**Table of formation energy and density of states near the Fermi level: crystals that contain titanium**

Below are calculated values of the formation energy and density of states near the Fermi level for 11 crystals that contain titanium. The method throughout was r2SCAN, run in the unnamed code.

| crystal | formation energy (eV/atom) | DOS within 0.2 eV of the Fermi level (states/eV per atom) |
|---|---|---|
| ZrTiSi2 (Pmc2_1) | −0.8536 | 0.3 |
| LiTiO2 (I4_1/amd) | −2.8758 | 0.3 |
| TiCdNi (P-62m) | −0.0711 | 1.0 |
| TiNiGe2 (Pmn2_1) | −0.3002 | 0.4 |
| TiPdSi2 (Pmmm) | −0.4781 | 0.5 |
| TiNbVN3 (I4mm) | −1.3964 | 0.6 |
| TiVZn6 (P4/mmm) | −0.1455 | 0.6 |
| ZrTi2VSi4 (Pmmm) | −0.4406 | 0.5 |
| TiTa2NbGe4 (I-4m2) | −0.1520 | 0.6 |
| Ba2TiRuO6 (Fm-3m) | −2.7334 | 0.2 |
| ZrTi2WN2 (Amm2) | −1.0964 | 0.5 |

The highest formation energy in the table belongs to TiCdNi (−0.0711 eV/atom), and the lowest to LiTiO2 (−2.8758 eV/atom). Taken across the table, the crystals with the higher formation energy mostly show the higher density of states near the Fermi level too. TiNiGe2 goes against this: its formation energy is higher than that of TiNbVN3 (−0.3002 eV/atom against −1.3964 eV/atom), yet its density of states near the Fermi level is lower (0.4 states/eV per atom against 0.6 states/eV per atom).